For 8 crystals that contain oxygen, the mean nearest-neighbour distance, band gap and density of states near the Fermi level were calculated with PBEsol. The program used was VASP. The table below shows the results.

| crystal | structure | mean nearest-neighbour distance (Å) | band gap (eV) | DOS within 0.2 eV of the Fermi level (states/eV per atom) |
|---|---|---|---|---|
| PtO2 | P4_2/mnm | 1.979 | 0.00 | 0.51 |
| Ba2FeMoO6 | Fm-3m | 2.138 | 0.00 | 0.19 |
| SrIrPb2O6 | Fm-3m | 2.157 | 0.00 | 0.59 |
| MgSnO2 | P4/mmm | 2.241 | 0.00 | 0.09 |
| NaW2O6 | Fm-3m | 2.010 | 0.00 | 0.15 |
| TiTaPb2O6 | P4/mmm | 2.129 | 0.00 | 0.29 |
| NbSnO4 | Cmmm | 2.034 | 0.00 | 0.26 |
| NbSnO4 | R-3m | 2.120 | 0.00 | 0.31 |

Knowing the density of states near the Fermi level of a crystal in this table does not tell us much about its mean nearest-neighbour distance.

Band gaps calculated with PBEsol are usually smaller than measured ones. Whether each of these crystals can be made is not something this kind of calculation can tell. Some of them exist only on paper.